Calculated band gaps of crystals of the CdI2 type

We begin with a table of 17 crystals of the CdI2 type and their band gaps. The values come from calculations with HSE06+D3(BJ), carried out in VASP. These calculations start from structures that had been relaxed with r2SCAN+D3(BJ), not with the method used for the values themselves. We should keep in mind that the mean atomic mass is taken from the formula. It is not a calculated result.

```
crystal,mean atomic mass (u),band gap (eV)
SnSe2,92.22,1.32
HfTe2,144.56,0.00
NbTe2,116.04,0.00
ZrSe2,83.06,0.97
NiO2,30.23,2.35
PdO2,46.14,2.43
HfSe2,112.14,1.16
SiTe2,94.43,0.00
PtSe2,117.67,0.00
PtO2,75.69,2.92
SiO2,20.03,8.36
SiSe2,62.01,1.09
ZrS2,51.78,1.67
HfS2,80.87,1.85
TiTe2,101.02,0.00
TiSe2,68.60,0.00
NbS2,52.34,0.00
```

The series NiO2 2.35 eV, PdO2 2.43 eV, PtO2 2.92 eV differs in a single element, taken further down the same group each time. Along it the band gap grows at every step. There is a tendency in the table for the band gap to be smaller where the mean atomic mass is higher. The tendency is not without exceptions. Compare SnSe2 with NbS2: the mean atomic mass of SnSe2, 92.22 u, is higher than the 52.34 u of NbS2, and yet the band gap of SnSe2, 1.32 eV, is larger than that of NbS2, 0.00 eV. Among the crystals, 4 contain oxygen. Their mean band gap is 4.01 eV, against 0.62 eV for the other crystals.